**Crystals of three elements: transverse speed of sound and density**

The table gives transverse speed of sound and density for 15 crystals of three elements, calculated with MACE-MPA-0 in MACE.

```
crystal           structure  transverse speed of sound (km/s)  density (g/cm³)
MgSeO4                 Cmcm                             3.375            3.611
TiVB2                P4/mmm                             5.527            4.691
BaSr2Ca15              C2/m                             1.957            1.882
Mo2AsP                P-6m2                             3.929            8.285
CoNiRu2                R-3m                             3.488           10.550
ZrHfN2                P-6m2                             3.812           10.337
BaZrO3     cubic perovskite                             3.789            5.955
AlCo2Cu                C2/c                             2.813            7.427
IrRu3O8                Immm                             3.164            7.847
Na7LiSe4              P-43m                             2.459            2.589
GdCo4Ni                Cmmm                             2.607            8.984
ZnCdO2                 P3m1                             2.105            5.972
Cu2PdSn              P2_1/m                             1.780            9.655
TiNbP2                 Imm2                             4.261            5.511
Zn2GeO4               I-42d                             2.772            5.016
```

No clear link between density and transverse speed of sound appears here. Of all entries, CoNiRu2 has the highest density (10.550 g/cm³) and BaSr2Ca15 the lowest (1.882 g/cm³). The density averages 8.987 g/cm³ among the 3 crystals that contain cobalt and 5.946 g/cm³ among the rest. BaZrO3 and ZnCdO2 match in density (5.955 g/cm³ against 5.972 g/cm³) but not in transverse speed of sound (3.789 km/s against 2.105 km/s).